We calculated the refractive index, mean nearest-neighbour distance and maximum zone-centre phonon frequency without LO shift of 7 crystals of space group C2/m with r2SCAN+D3(BJ)-ATM, using the unnamed code, and the results are listed below.

| crystal | long-wavelength refractive index | mean nearest-neighbour distance (Å) | max. phonon at Γ, no LO shift (cm⁻¹) |
|---|---|---|---|
| ZnCd2C3N6 | 2.1 | 1.4945 | 2056.3 |
| CaC2 | 1.9 | 1.6844 | 1937.6 |
| BaC2 | 1.8 | 1.8185 | 1905.0 |
| Nb2O5 | 2.2 | 1.8541 | 830.5 |
| Sc4AlN5 | 3.0 | 2.1709 | 677.5 |
| Sc4InN5 | 2.9 | 2.2204 | 615.3 |
| AlCl3 | 1.7 | 2.3225 | 449.1 |

Here maximum zone-centre phonon frequency without LO shift and mean nearest-neighbour distance put the crystals in opposite orders, from first to last. The mean nearest-neighbour distance ranges from 1.4945 Å for ZnCd2C3N6 up to 2.3225 Å for AlCl3.